We calculated the minimum direct gap, ionisation energy and electron affinity of 9 films that contain tellurium. The method was PBE+D3, and the program was SIESTA 5.4.2. The structures used here come from an earlier relaxation with PBEsol.

| crystal | crystal structure | film | minimum direct gap (eV) | ionisation energy (eV) | electron affinity (eV) |
|---|---|---|---|---|---|
| MgZn2Cd2Te5(010) | Imm2 | 4.5 Å | 2.424 | 5.3 | 2.90 |
| Cd5Te4S(11-20) | R3m | 4.5 Å | 2.310 | 5.4 | 3.05 |
| Zn5Te4Se(100) | Imm2 | 6.4 Å | 2.073 | 5.2 | 3.31 |
| Zn2TeSe(11-20) | R3m | 6.2 Å | 2.142 | 5.3 | 3.34 |
| MgCdTeS(11-20) | P3m1 | 6.5 Å | 2.315 | 5.6 | 3.37 |
| Hg2TeSe(11-20) | R3m | 6.7 Å | 1.139 | 5.0 | 3.82 |
| ZnHgTeSe(11-20) | P3m1 | 8.6 Å | 1.419 | 5.4 | 4.03 |
| Hg5Te4S(100) | Imm2 | 9.1 Å | 1.025 | 5.1 | 4.03 |
| CdTe(10-10) | P3_121 | 9.1 Å | 0.728 | 4.9 | 4.18 |

The minimum direct gap and the electron affinity tend to move in opposite ways. A larger minimum direct gap usually comes with a smaller electron affinity. Zn5Te4Se(100) and MgCdTeS(11-20) are a counterexample. With 2.315 eV against 2.073 eV, MgCdTeS(11-20) has the larger minimum direct gap. But its electron affinity is larger: 3.37 eV, against 3.31 eV for Zn5Te4Se(100). The minimum direct gap ranges from 0.728 eV for CdTe(10-10) to 2.424 eV for MgZn2Cd2Te5(010). The minimum direct gap averages 1.194 eV over the 3 crystals that contain mercury. Over the other crystals it averages 1.999 eV.